The table below lists the distance to the site's neighbours, change in volume per atom and substitution energy of 10 lead-doped crystals that contain nitrogen, which I calculated with PET-MAD-S 1.6 in UPET 0.3.1.

| crystal | crystal structure | defect | mean distance to neighbours (Å) | change in volume (%) | substitution energy (eV) |
|---|---|---|---|---|---|
| HfTiCN | R3m | Pb-doped, cell of 28 atoms | 2.4036 | 2.71 | 7.804 |
| TaNb2VN4 | Pmm2 | Pb-doped, cell of 32 atoms | 2.3894 | 3.03 | 7.485 |
| ZrHf3Mo2N6 | R3 | Pb-doped, cell of 48 atoms | 2.5144 | 1.12 | 5.954 |
| GaAlN2 | P3m1 | Pb-doped, cell of 32 atoms | 2.1357 | 3.62 | 5.835 |
| Ti2AlN | P6_3/mmc | Pb-doped, cell of 32 atoms | 2.6830 | 3.03 | 4.940 |
| PtN2 | Pa-3 | Pb-doped, cell of 48 atoms | 2.2381 | 1.95 | 2.299 |
| ScInN2 | Pmm2 | Pb-doped, cell of 24 atoms | 2.3447 | 1.66 | 2.053 |
| InN | zinc blende | Pb-doped, cell of 32 atoms | 2.2081 | 0.77 | 1.432 |
| Ti2InN | P6_3/mmc | Pb-doped, cell of 32 atoms | 3.0503 | 0.64 | 0.745 |
| Sc6In2CN | Fm-3m | Pb-doped, cell of 40 atoms | 3.2046 | 0.04 | 0.061 |

Pb-doped HfTiCN had the highest substitution energy in the table (7.804 eV), and Pb-doped Sc6In2CN had the lowest substitution energy (0.061 eV). There was a general tendency for a larger change in volume per atom to go with a higher substitution energy. This did not hold for Pb-doped GaAlN2 compared with Pb-doped HfTiCN. With a larger change in volume per atom of 3.62 % against 2.71 %, Pb-doped GaAlN2 still had a lower substitution energy, 5.835 eV against 7.804 eV. For the 4 crystals that contain indium, the substitution energy averaged 1.073 eV, compared with 5.720 eV for the remaining ones.

The defects were neutral, and their energies were for atoms exchanged with the pure elements.